Comparison of crystals of space group Pmmm that contain oxygen by band gaps

We calculate band gaps for 12 crystals of space group Pmmm that contain oxygen with LDA, using Quantum ESPRESSO 7.5, and list them below. The crystal structures come from an earlier relaxation with PBEsol. The atomic mass column needs no calculation. Each value derives from the formula.

| crystal | band gap (eV) | mean atomic mass (u) |
|---|---|---|
| W2SiGeO8 | 0.0 | 49.7 |
| SrCaTiNbO6 | 0.0 | 36.4 |
| Ti2NbVO8 | 0.0 | 30.6 |
| SiGePb2O8 | 0.0 | 53.6 |
| TaSbO5 | 0.6 | 54.7 |
| TiSiO4 | 1.2 | 23.3 |
| SnSiO4 | 1.7 | 35.1 |
| KNaTaNbO6 | 1.8 | 43.2 |
| Si2GeSnO8 | 2.1 | 31.3 |
| SiGeO4 | 2.9 | 27.5 |
| BaSrZrHfO6 | 3.4 | 59.1 |
| BaZrHfPbO6 | 3.4 | 71.0 |

Averaged over the 3 crystals that contain titanium, the band gap is 0.4 eV. The others average 1.8 eV. No clear trend links mean atomic mass to band gap in this table. LDA usually underestimates band gaps compared with measurement. Calculations like these leave open whether each crystal can actually be made. Some are purely hypothetical.